For 15 crystals of space group C222, the table gives the densities. These are calculated values, obtained with r2SCAN in GPAW 26.7.0. The mean atomic mass is included for reference and follows from the formula, not from any calculation.

| crystal | density (g/cm³) | mean atomic mass (u) |
|---|---|---|
| Si11C | 3.1 | 26.7 |
| ZrTi3S8 | 3.2 | 40.9 |
| Si11Ge | 3.4 | 31.8 |
| Ti2Al6Mo | 4.0 | 39.3 |
| ZrTi3O8 | 4.1 | 30.2 |
| Al8CuAg3 | 5.0 | 50.3 |
| ZrTi3Se8 | 5.0 | 72.2 |
| In3As2P | 5.3 | 87.5 |
| Zn6Te4SeS | 5.5 | 84.5 |
| Ti2TaVSi8 | 5.5 | 46.0 |
| ZrHfTi2Si4Ge4 | 6.6 | 64.0 |
| InBSb2 | 6.8 | 92.3 |
| HfMo2Si6 | 7.0 | 59.9 |
| TiTa3Si8 | 7.8 | 67.9 |
| Sn5Pb3 | 8.7 | 151.9 |

The mean atomic mass and the density tend to move in the same direction here, so crystals with a higher mean atomic mass generally have a higher density. Compare In3As2P and HfMo2Si6. The mean atomic mass is higher for In3As2P (87.5 u against 59.9 u), but the density of In3As2P is lower (5.3 g/cm³ against 7.0 g/cm³), contrary to the trend. Why is In3As2P less dense than HfMo2Si6 when its atoms are heavier? They take up more room, 27.4 Å³ per atom against 14.2 Å³, and that explains it.

One caution: calculations of this type do not show which of these crystals can be made, and some of them exist only on paper.